# Results for crystals that contain carbon: density of states near the Fermi level and Fermi velocity

For 8 crystals that contain carbon, the density of states near the Fermi level and Fermi velocity were calculated with LAK using VASP, and the results are collected in the table below. Structural relaxation was carried out separately, using PBE, before the properties were calculated. Unlike the other columns, the mean atomic mass requires no calculation, as it is fixed by the formula.

| crystal | structure | DOS within 0.2 eV of the Fermi level (states/eV per atom) | mean Fermi velocity (×10⁵ m/s) | mean atomic mass (u) |
|---|---|---|---|---|
| TaGeSnC | Pmm2 | 0.5 | 5.144 | 96 |
| HfNbC2 | R-3m | 0.3 | 6.819 | 74 |
| Ti2CN | R-3m | 0.3 | 6.254 | 30 |
| TaSnPbC | Pmm2 | 0.3 | 5.562 | 130 |
| VGeSnC | Pmm2 | 0.5 | 4.145 | 64 |
| Hf2CN | R-3m | 0.2 | 9.514 | 96 |
| GePb2C | P-4m2 | 0.3 | 4.238 | 125 |
| Ti2CN | P4/mmm | 0.3 | 6.417 | 30 |

On the whole, the Fermi velocity tends to fall as the density of states near the Fermi level rises. TaGeSnC and GePb2C go against this tendency. TaGeSnC has the higher density of states near the Fermi level (0.5 states/eV per atom against 0.3 states/eV per atom), yet its Fermi velocity is higher (5.144 ×10⁵ m/s against 4.238 ×10⁵ m/s).

At 9.514 ×10⁵ m/s, the Fermi velocity of Hf2CN is the highest in the set. At the other end, VGeSnC has a Fermi velocity of 4.145 ×10⁵ m/s. The 3 crystals that contain germanium have a mean Fermi velocity of 4.509 ×10⁵ m/s, compared with 6.913 ×10⁵ m/s for the rest.